For 20 point defects in crystals that contain tantalum, the substitution energy, density of states near the Fermi level and distance to the site's neighbours given below were obtained from PBEsol calculations carried out in the unnamed plane-wave code.

```
crystal     crystal structure                             defect  substitution energy (eV)  DOS within 0.4 eV of the Fermi level (states/eV per atom)  mean distance to neighbours (Å)
Ta2Ni                  I4/mcm         Mn-doped, cell of 24 atoms                       0.5                                                        0.9                           2.5679
Ta2Si                  I4/mcm         As-doped, cell of 24 atoms                       0.9                                                        0.6                           2.6322
Ta2Ni3                 P4/nmm          V-doped, cell of 40 atoms                       0.5                                                        0.5                           2.5115
TaVC2                    R-3m         Ti-doped, cell of 28 atoms                      -0.8                                                        0.4                           2.1580
TaWS4                       –  Nb-doped, sheet, cell of 36 atoms                       0.0                                                        0.4                           2.4474
TaMo3N4                 P-3m1         Cr-doped, cell of 32 atoms                       0.1                                                        0.4                           2.1476
TaPd3                  I4/mmm         Pt-doped, cell of 36 atoms                      -0.4                                                        0.4                           2.7679
Ta3CN2                     Cm          O-doped, cell of 36 atoms                      -1.5                                                        0.4                           2.2566
HfTaNb2S8                   –  Te-doped, sheet, cell of 36 atoms                       1.1                                                        0.4                           2.7841
Ti4TaAl2C3                R3m          S-doped, cell of 40 atoms                      -0.4                                                        0.4                           2.2550
Ta4NbC4                  I4/m          S-doped, cell of 36 atoms                       1.4                                                        0.4                           2.3943
Ta5Si3                 I4/mcm         Ge-doped, cell of 32 atoms                       0.5                                                        0.3                           2.7756
TaWC                     P3m1          B-doped, cell of 27 atoms                       0.0                                                        0.3                           2.1746
TiTaNb2C4                P2/m          W-doped, cell of 32 atoms                       1.5                                                        0.3                           2.1791
ZrTa5C6                 P-3m1          N-doped, cell of 48 atoms                      -1.0                                                        0.3                           2.2626
TiTaSi2Ge2                 C2         Sc-doped, cell of 36 atoms                      -0.4                                                        0.3                           2.8971
Hf2Ta3NbC6                 Pm          B-doped, cell of 24 atoms                       0.5                                                        0.3                           2.2815
Ta3Nb5N8                   Pm         Bi-doped, cell of 32 atoms                       6.6                                                        0.2                           2.3945
Ta4N5                    I4/m          S-doped, cell of 36 atoms                       2.4                                                        0.2                           2.4282
ScTaC2                   R-3m          S-doped, cell of 28 atoms                      -1.1                                                        0.2                           2.4236
```

No clear relation between substitution energy and distance to the site's neighbours is apparent in this table. Bi-doped Ta3Nb5N8 and O-doped Ta3CN2 mark the two ends of the substitution energy range, at 6.6 eV and -1.5 eV respectively. Here the defects are neutral, and the energies are for atoms exchanged with the pure elements.